### Computed minimum direct gap and ionisation energy of films with (010) faces that contain arsenic

Listed below are 19 films with (010) faces that contain arsenic together with their minimum direct gap and ionisation energy. These quantities were computed with HSE06@PBE, and the calculations were run in GPAW. The atomic positions and cell shapes were taken from earlier relaxations carried out with r2SCAN.

| crystal | crystal structure | film | minimum direct gap (eV) | ionisation energy (eV) |
|---|---|---|---|---|
| Al4AsP3(010) | Cm | 3.9 Å | 3.1 | 6.4 |
| Al2Ga2AsP3(010) | Cm | 3.9 Å | 2.9 | 6.2 |
| Al4GaAs5(010) | Cm | 4.0 Å | 2.8 | 6.0 |
| Ga2InAsP2(010) | Cm | 4.0 Å | 2.6 | 5.8 |
| Al5SbAs3P(010) | Cm | 4.1 Å | 2.6 | 6.1 |
| AlGa4As5(010) | Cm | 4.0 Å | 2.5 | 5.7 |
| Ga2InAs3(010) | Cmc2_1 | 3.5 Å | 2.4 | 5.6 |
| Al2GaAs2P(010) | Imm2 | 11.9 Å | 2.3 | 5.7 |
| Ga3InAs2P2(010) | Cm | 8.0 Å | 2.1 | 5.5 |
| Al2GaAsP2(010) | Imm2 | 9.8 Å | 1.9 | 5.8 |
| Sr3As4(010) | Fdd2 | 4.4 Å | 1.8 | 3.8 |
| GaIn2AsP2(010) | Imm2 | 12.3 Å | 1.5 | 5.3 |
| AlIn2As3(010) | Imm2 | 12.6 Å | 1.5 | 5.3 |
| Ga3As2P(010) | Imm2 | 5.9 Å | 1.5 | 5.6 |
| AlGa2As3(010) | Imm2 | 6.0 Å | 1.4 | 5.6 |
| LaAsTe(010) | Pnma | 8.3 Å | 1.3 | 4.4 |
| AlIn2SbAs2(010) | Imm2 | 8.6 Å | 1.3 | 5.0 |
| AlGaAsP(010) | Cm | 5.9 Å | 1.1 | 5.8 |
| IrAs2(010) | P2_1/c | 6.1 Å | 1.1 | 5.3 |

The highest ionisation energy in the table belongs to Al4AsP3(010), with 6.4 eV. The lowest ionisation energy is that of Sr3As4(010), with 3.8 eV. As a rule, though with some deviations, the crystals whose ionisation energy is higher are also those whose minimum direct gap is larger. One deviation concerns AlGaAsP(010) and Sr3As4(010). The ionisation energy is higher for AlGaAsP(010), at 5.8 eV against 3.8 eV, but the minimum direct gap of AlGaAsP(010), 1.1 eV, is smaller than that of Sr3As4(010), 1.8 eV. Although the ionisation energy of Al2GaAs2P(010) (5.7 eV) is close to that of AlGa2As3(010) (5.6 eV), the two crystals differ markedly in minimum direct gap: 2.3 eV against 1.4 eV. On average, the ionisation energy is 5.8 eV for the 10 crystals that contain phosphorus and 5.2 eV for the others.